For 12 crystals that contain molybdenum I ran PBEsol calculations in GPAW. The table gives the resulting density and Fermi velocity. The mean atomic mass follows from the formula alone.

| crystal | density (g/cm³) | mean atomic mass (u) | mean Fermi velocity (×10⁵ m/s) |
|---|---|---|---|
| AlFe2Mo (Heusler) | 8.0 | 59 | 1.89 |
| NiMoSi (half-Heusler) | 7.1 | 61 | 2.07 |
| TiCu2Mo (P4mm) | 8.2 | 68 | 2.15 |
| MnMoH (P3m1) | 9.1 | 51 | 2.85 |
| Ti2AlMo (Heusler) | 5.8 | 55 | 3.17 |
| VMoN2 (P-6m2) | 8.0 | 44 | 3.76 |
| TiRu2Mo (P4/mmm) | 10.1 | 86 | 4.36 |
| PtMoGe (I4mm) | 13.3 | 121 | 4.49 |
| TiMo3 (Cmmm) | 9.1 | 84 | 4.52 |
| AgIrRuMo (P3m1) | 14.0 | 124 | 4.73 |
| ZrMoH (Amm2) | 8.1 | 63 | 5.05 |
| TaWMo (P3m1) | 15.8 | 154 | 7.49 |

The density and the Fermi velocity tend to rise together in this table. TiRu2Mo and ZrMoH go against this. TiRu2Mo has the higher density (10.1 g/cm³ against 8.1 g/cm³), yet its Fermi velocity is lower: 4.36 ×10⁵ m/s against 5.05 ×10⁵ m/s.

The tendency fails likewise for AlFe2Mo and Ti2AlMo. Of the two, AlFe2Mo has the higher density (8.0 g/cm³ versus 5.8 g/cm³), but its Fermi velocity is lower, at 1.89 ×10⁵ m/s versus 3.17 ×10⁵ m/s. For AlFe2Mo and ZrMoH the density is almost equal (8.0 g/cm³, 8.1 g/cm³). Their Fermi velocities differ clearly, 1.89 ×10⁵ m/s and 5.05 ×10⁵ m/s.